**Crystals of space group P3m1 that contain antimony: volume per atom, density, density of states near the Fermi level and formation energy**

Below are volume per atom, density, density of states near the Fermi level and formation energy of 13 crystals of space group P3m1 that contain antimony. None of the values is measured. They were computed in GPAW with PBEsol.

| crystal | volume per atom (Å³) | density (g/cm³) | DOS within 0.2 eV of the Fermi level (states/eV per atom) | formation energy (eV/atom) |
|---|---|---|---|---|
| InBSb2 | 25.1 | 6.1 | 0.257 | 0.44 |
| Ga3Sb2As | 26.7 | 5.5 | 0.031 | −0.17 |
| CaAlCuSb2 | 25.3 | 4.9 | 0.111 | −0.38 |
| Ga2SbAs | 25.8 | 5.4 | 0.031 | −0.18 |
| CaGaAgSb2 | 26.1 | 5.9 | 0.286 | −0.35 |
| Ga2InSb2As | 28.5 | 5.6 | 0.075 | −0.11 |
| AuSn2SbTe5 | 28.7 | 7.7 | 0.526 | −0.15 |
| GaBSb2 | 22.8 | 5.9 | 0.100 | 0.30 |
| BSbN2 | 10.5 | 6.3 | 0.231 | 0.26 |
| Ni3Si5Sb | 14.6 | 5.5 | 0.221 | −0.33 |
| SrMgCuSb2 | 26.7 | 5.2 | 0.445 | −0.46 |
| AlInSbN | 21.2 | 5.4 | 0.240 | 0.01 |
| CuSbTe2 | 30.4 | 6.0 | 0.449 | 0.13 |

Sorting by density roughly sorts by formation energy too. The crystals with a higher density mostly show a higher formation energy. CaGaAgSb2 goes against this trend. Its density is higher than that of AlInSbN, 5.9 g/cm³ against 5.4 g/cm³. Yet its formation energy is lower, −0.35 eV/atom against 0.01 eV/atom. AuSn2SbTe5 and GaBSb2 form another exception. AuSn2SbTe5 has the higher density, at 7.7 g/cm³ against 5.9 g/cm³. Yet its formation energy is lower, at −0.15 eV/atom against 0.30 eV/atom.